Table of maximum zone-centre phonon frequency without LO shift, formation energy and minimum optical phonon frequency for crystals that contain bismuth

Using MACE with MACE-MPA-0, maximum zone-centre phonon frequency without LO shift, formation energy and minimum optical phonon frequency were calculated for 15 crystals that contain bismuth. The table gives the results.

<table>
<tr><th>crystal</th><th>structure</th><th>max. phonon at Γ, no LO shift (cm⁻¹)</th><th>formation energy (eV/atom)</th><th>min. optical phonon at Γ (cm⁻¹)</th></tr>
<tr><td>AlInBiAs</td><td>P3m1</td><td>267.1</td><td>−0.05</td><td>39</td></tr>
<tr><td>BiSbSe3</td><td>Immm</td><td>159.5</td><td>−0.11</td><td>−84</td></tr>
<tr><td>Ge2BiSb3S8</td><td>C222</td><td>262.8</td><td>−0.16</td><td>−174</td></tr>
<tr><td>Y4AlPd4Bi</td><td>P4/m</td><td>184.0</td><td>−0.87</td><td>56</td></tr>
<tr><td>Bi4PBrO4</td><td>C2/m</td><td>487.8</td><td>−0.99</td><td>−57</td></tr>
<tr><td>KHf2BiS6</td><td>P4/mmm</td><td>415.0</td><td>−1.03</td><td>−111</td></tr>
<tr><td>Ba2Au3Bi3O8</td><td>R32</td><td>399.1</td><td>−1.13</td><td>−210</td></tr>
<tr><td>Y4BiSbS4</td><td>P4/mmm</td><td>311.2</td><td>−1.31</td><td>−39</td></tr>
<tr><td>LiBiO3</td><td>C2/m</td><td>572.1</td><td>−1.33</td><td>85</td></tr>
<tr><td>TaSn2BiO6</td><td>Fm-3m</td><td>798.2</td><td>−1.71</td><td>−221</td></tr>
<tr><td>YAlBi2O6</td><td>P4/mmm</td><td>804.1</td><td>−1.97</td><td>−279</td></tr>
<tr><td>Li2NbBiO6</td><td>R-3</td><td>710.5</td><td>−1.97</td><td>119</td></tr>
<tr><td>ScBiSO2</td><td>I4mm</td><td>516.6</td><td>−2.01</td><td>34</td></tr>
<tr><td>Ba2BiPO6</td><td>Fm-3m</td><td>664.3</td><td>−2.21</td><td>63</td></tr>
<tr><td>LiHf2BiO6</td><td>I-42m</td><td>798.7</td><td>−2.77</td><td>−221</td></tr>
</table>

The maximum zone-centre phonon frequency without LO shift mostly runs against the formation energy here, with some exceptions. Bi4PBrO4 and Y4BiSbS4 go against this: Bi4PBrO4 has the higher formation energy (−0.99 eV/atom against −1.31 eV/atom), yet its maximum zone-centre phonon frequency without LO shift is higher, 487.8 cm⁻¹ against 311.2 cm⁻¹. For the phonon table: imaginary frequencies are given as negative numbers. If one is present, this form of the structure is not stable.